Crystals of space group P3m1: mean nearest-neighbour distance and density

Here we have calculated the mean nearest-neighbour distance and density for 10 crystals of space group P3m1, using r2SCAN+rVV10 as the method and VASP 6.6.1 as the program, and collected the results in a table. The values of mean atomic mass are not outcomes of the calculations but follow from the formula of each crystal.

```
crystal	mean nearest-neighbour distance (Å)	mean atomic mass (u)	density (g/cm³)
NiH2O2	1.1650	18.5	3.89
HgSiAsN	2.0145	79.4	7.11
HfSi3Ge2C2	2.1009	54.0	6.01
TaNb2MoC2	2.1698	81.1	9.88
Ge5SnC2	2.1936	63.2	5.33
NbSnSeS3	2.5679	64.5	4.93
TaWTeSe3	2.5999	121.6	8.86
NbWTe2Se2	2.6501	115.0	7.94
HgCdSe2	2.6549	117.7	6.76
Zr2Ta	2.9083	121.1	9.54
```

The mean atomic mass and the mean nearest-neighbour distance generally go up together here: where the mean atomic mass is higher, the mean nearest-neighbour distance is usually larger too. The comparison of HgSiAsN with Ge5SnC2 goes against the trend. Although HgSiAsN has the higher mean atomic mass of the two, 79.4 u rather than 63.2 u, its mean nearest-neighbour distance is smaller: 2.0145 Å against 2.1936 Å. Of all the crystals listed, Zr2Ta has the largest mean nearest-neighbour distance (2.9083 Å) and NiH2O2 the smallest (1.1650 Å).